### Results for point defects in crystals that contain cadmium: defect formation energy and density of states near the Fermi level

Using VASP with PBEsol, I obtained the defect formation energy and density of states near the Fermi level of 8 point defects in crystals that contain cadmium, listed in the table below.

| crystal | crystal structure | defect | defect formation energy (eV) | DOS within 0.4 eV of the Fermi level (states/eV per atom) |
|---|---|---|---|---|
| CdNi3O4 | Pm-3m | Ni-on-Cd antisite, cell of 32 atoms | -1.3 | 0.615 |
| Cd3Os4Si3 | C2/m | Cd-on-Os antisite (next to 5 Cd, 4 Os and 4 Si), cell of 30 atoms | -0.1 | 0.517 |
| Cr6CdGe | Pm-3 | Ge-on-Cd antisite, cell of 32 atoms | -2.8 | 0.771 |
| CaCd3 | Cu3Au type | Ca interstitial, cell of 33 atoms | -0.5 | 0.504 |
| Li2CdGe2Sn | R3m | Ge-on-Sn antisite, cell of 24 atoms | 0.3 | 0.203 |
| CdAu | R-3m | Cd-on-Au antisite, cell of 32 atoms | 0.3 | 0.285 |
| RbCd4As3 | R-3m | Cd-on-As antisite (8-fold site), cell of 32 atoms | 0.8 | 0.142 |
| SrCd | CsCl type | N interstitial, cell of 33 atoms | -0.3 | 0.714 |

The defect formation energy and the density of states near the Fermi level mostly move in opposite directions in this table: a higher defect formation energy usually goes with a lower density of states near the Fermi level. This does not hold for the Cd-on-Os antisite in Cd3Os4Si3 and the Ca interstitial in CaCd3. Although the defect formation energy of the Cd-on-Os antisite in Cd3Os4Si3 is higher (-0.1 eV compared with -0.5 eV), its density of states near the Fermi level of 0.517 states/eV per atom is higher than the 0.504 states/eV per atom of the Ca interstitial in CaCd3. I obtain the highest defect formation energy for the Cd-on-As antisite in RbCd4As3, with 0.8 eV, and the lowest for the Ge-on-Cd antisite in Cr6CdGe, with -2.8 eV.

Defect energies refer to neutral defects, with atoms exchanged with the pure elements.